### Computed elastic constant C13 and volume per atom for crystals of space group P4/mmm

The table we put together listed the elastic constant C13 and volume per atom of 9 crystals of space group P4/mmm, all calculated with PBEsol in VASP.

| crystal | C13 (GPa) | volume per atom (Å³) |
|---|---|---|
| Mg3ZnO4 | 108 | 9.446 |
| TiRuCN | 209 | 9.651 |
| Ga3InN4 | 147 | 10.341 |
| CsNaNb2O6 | 83 | 13.011 |
| NiAg | 142 | 13.436 |
| Li2AgN | 20 | 15.618 |
| Ti2TaAl5 | 71 | 15.758 |
| CsZn4AsN2 | 24 | 17.128 |
| In2Pd | 76 | 20.796 |

Of all the crystals, In2Pd had the largest volume per atom, 20.796 Å³, and Mg3ZnO4 had the smallest volume per atom, 9.446 Å³. On the whole, volume per atom and elastic constant C13 pulled in opposite directions here. Where the volume per atom was larger, the elastic constant C13 was mostly lower. One exception was In2Pd against Li2AgN. In2Pd had the larger volume per atom (20.796 Å³ against 15.618 Å³), yet its elastic constant C13 was higher, 76 GPa against 20 GPa. Likewise, when we put Ga3InN4 next to Mg3ZnO4, Ga3InN4 had the larger volume per atom at 10.341 Å³ compared with 9.446 Å³, but for elastic constant C13 it was the other way round from what the trend suggested, with 147 GPa for Ga3InN4 being higher than 108 GPa for Mg3ZnO4.